Crystals of three elements: mean nearest-neighbour distance, effective hole mass and formation energy

Each of the 11 crystals of three elements in the table was calculated with PBE+D3 in SIESTA, and the table gives the resulting mean nearest-neighbour distance, effective hole mass and formation energy.

```
crystal,structure,mean nearest-neighbour distance (Å),hole mass (mₑ),formation energy (eV/atom)
LiBiO3,R-3,2.1167,3.3,-1.20
Ag3BiO3,R3c,2.1568,1.2,-0.41
CdSnO2,P4mm,2.2407,0.8,-1.12
Al2SeS,P-6m2,2.4060,0.5,-0.85
HgPbSe2,P3m1,2.7365,0.5,-0.34
Al2TeSe,R3m,2.5685,0.4,-0.53
Al3As2P,Cmc2_1,2.4165,0.3,-0.54
GaInS2,P-6m2,2.4674,0.3,-0.69
GaInS2,R3m,2.4675,0.3,-0.69
Al3As2P,Imm2,2.4143,0.3,-0.55
In2SeS,P-6m2,2.6286,0.1,-0.60
```

Crystals with a larger mean nearest-neighbour distance tend to have a smaller effective hole mass, though not in every case. A departure from this pattern is seen for HgPbSe2 and Al3As2P (Cmc2_1). Their mean nearest-neighbour distances are 2.7365 Å and 2.4165 Å, so HgPbSe2 has the larger mean nearest-neighbour distance, but the effective hole masses are 0.5 mₑ and 0.3 mₑ, so the effective hole mass of HgPbSe2 is larger. The largest mean nearest-neighbour distance in the table belongs to HgPbSe2 (2.7365 Å), the smallest to LiBiO3 (2.1167 Å).